Crystals of space group C2/m compared by volume per atom and formation energy

The table below gathers 9 crystals of space group C2/m and gives their volume per atom and formation energy, all calculated with PBE in VASP 6.6.1.

\begin{tabular}{lrr}
\hline
crystal & volume per atom (Å³) & formation energy (eV/atom) \\
\hline
Sc4AlGaN6 & 10.8 & -1.431 \\
Sc2Al2GaN5 & 10.0 & -1.179 \\
ScTi4TaGa8 & 16.6 & -0.409 \\
Ni3Bi2S2 & 18.7 & -0.303 \\
Ni5S8 & 15.5 & -0.259 \\
Sn2Te2SeS & 30.3 & -0.201 \\
Tb3In7Co4 & 20.7 & -0.150 \\
Au3Pd & 17.2 & -0.069 \\
Hg4SeS3 & 22.4 & 0.034 \\
\hline
\end{tabular}

At one end of the range stands Sn2Te2SeS, whose volume per atom of 30.3 Å³ is the largest here. At the other end is Sc2Al2GaN5, with 10.0 Å³. As a rule, crystals with a higher formation energy here also have a larger volume per atom, though the pattern is not without exceptions. The trend does not always hold. Au3Pd has a higher formation energy than Sn2Te2SeS (-0.069 eV/atom against -0.201 eV/atom), yet its volume per atom is smaller: 17.2 Å³ compared with 30.3 Å³.

It is worth keeping in mind that such calculations do not reveal whether every one of these crystals can be synthesised. Some are known only as theoretical structures.